# Table of elastic constants C12 for crystals of space group R3m that contain arsenic

Calculated values of elastic constants C12 for 14 crystals of space group R3m that contain arsenic follow. Method: PET-MAD-S 1.6, program: UPET. The column of mean atomic mass was taken from the formulas, not computed.

| crystal | mean atomic mass (u) | C12 (GPa) |
|---|---|---|
| ZnPtAs2 | 103 | 67 |
| Al5Sb3As2 | 65 | 35 |
| BeSnAs2 | 69 | 33 |
| Al2In2BAs5 | 67 | 45 |
| Al4GaSbAs4 | 60 | 40 |
| Al3Ga2Sb2As3 | 69 | 37 |
| In5SbAsP3 | 86 | 40 |
| InBAsN | 54 | 62 |
| NaAsNCl | 37 | 134 |
| Ga4SbAs4N | 71 | 61 |
| Al2Ga3Sb3As2 | 78 | 36 |
| In5As4N | 89 | 47 |
| Al3B2AsP4 | 30 | 43 |
| Mg2AsI | 63 | 29 |

NaAsNCl has the highest elastic constant C12 in the table, 134 GPa, and Mg2AsI the lowest, 29 GPa. Sorting by mean atomic mass gives no recognizable pattern in elastic constant C12. Mean elastic constant C12: 76 GPa for the 4 entries that contain nitrogen, 40 GPa for the rest.